Calculated formation energy, mean nearest-neighbour distance and density for crystals that contain antimony

We calculated the formation energy, mean nearest-neighbour distance and density of 13 crystals that contain antimony with r2SCAN+D3(BJ)-ATM, using the unnamed plane-wave code. The results are summarized in the table.

```
crystal              formation energy (eV/atom)  mean nearest-neighbour distance (Å)  density (g/cm³)
SbI3Cl5F3 (P1)                           -1.059                               2.2240             3.36
SbI3ClF7 (P1)                            -1.627                               2.0259             3.82
SbI3F8 (P-1)                             -1.788                               1.9860             4.14
Al3GaSb2AsP (Pm)                         -0.381                               2.4646             4.16
RbSbF6 (R-3)                             -2.806                               2.0244             4.23
Al2In2SbAsP2 (Pmm2)                      -0.399                               2.4842             4.43
AlInSbAs (P3m1)                          -0.320                               2.5538             4.92
AlGa2InSb4 (Amm2)                        -0.203                               2.6712             5.29
In4CdSb4S (R3m)                          -0.304                               2.7315             5.50
Ga3Sb2As (P3m1)                          -0.244                               2.5519             5.51
In4SbAs3 (P-43m)                         -0.313                               2.6704             5.62
GaInSb2 (Pmn2_1)                         -0.202                               2.6844             5.65
GaSbTeSe2 (R3m)                          -0.313                               2.7519             6.08
```

Among these crystals, GaSbTeSe2 has the largest mean nearest-neighbour distance (2.7519 Å) and SbI3F8 the smallest (1.9860 Å). As a rule, the density is higher where the mean nearest-neighbour distance is larger, though the trend is not strict.

The trend does not hold for SbI3Cl5F3 and SbI3F8. Although SbI3Cl5F3 has a larger mean nearest-neighbour distance (2.2240 Å versus 1.9860 Å), its density is lower, at 3.36 g/cm³ compared with 4.14 g/cm³. The same kind of exception appears for AlGa2InSb4 and Ga3Sb2As. Of the two, AlGa2InSb4 has the larger mean nearest-neighbour distance, 2.6712 Å against 2.5519 Å, but its density is lower: 5.29 g/cm³ against 5.51 g/cm³ for Ga3Sb2As.